Calculated electron affinity and band gap of films with (11-20) faces

This table contains 10 films with (11-20) faces. Their electron affinity and band gap were not taken from experiment but calculated with PBE in Quantum ESPRESSO 7.5.

| crystal | crystal structure | film | electron affinity (eV) | band gap (eV) |
|---|---|---|---|---|
| LiAlO2(11-20) | R-3m | 12.7 Å | 2.268 | 3.6 |
| CaZrPN(11-20) | R3m | 3.5 Å | 2.718 | 1.7 |
| MgSiO3(11-20) | R3c | 7.3 Å | 3.041 | 3.6 |
| GaAlN2(11-20) | P3m1 | 9.5 Å | 3.568 | 2.2 |
| Al2In3As4P(11-20) | R3m | 4.2 Å | 3.590 | 1.8 |
| SrCd2Sb2(11-20) | P-3m1 | 7.2 Å | 3.655 | 0.4 |
| Cu3AuSO(11-20) | R3m | 13.1 Å | 4.190 | 0.9 |
| Al2Ga2C3(11-20) | R-3m | 5.0 Å | 4.419 | 0.3 |
| AlGaIn2N4(11-20) | P3m1 | 5.1 Å | 4.609 | 0.6 |
| Al3Ga2Sb4As(11-20) | R3m | 6.5 Å | 4.712 | 0.2 |

A tendency is seen for the electron affinity to be smaller where the band gap is larger. Against this tendency, the electron affinity of GaAlN2(11-20) (3.568 eV) is larger than that of CaZrPN(11-20) (2.718 eV), even though the band gap of GaAlN2(11-20) (2.2 eV) is larger than that of CaZrPN(11-20) (1.7 eV). The average band gap differs between the 3 crystals that contain oxygen (2.7 eV) and the rest of the table (1.0 eV).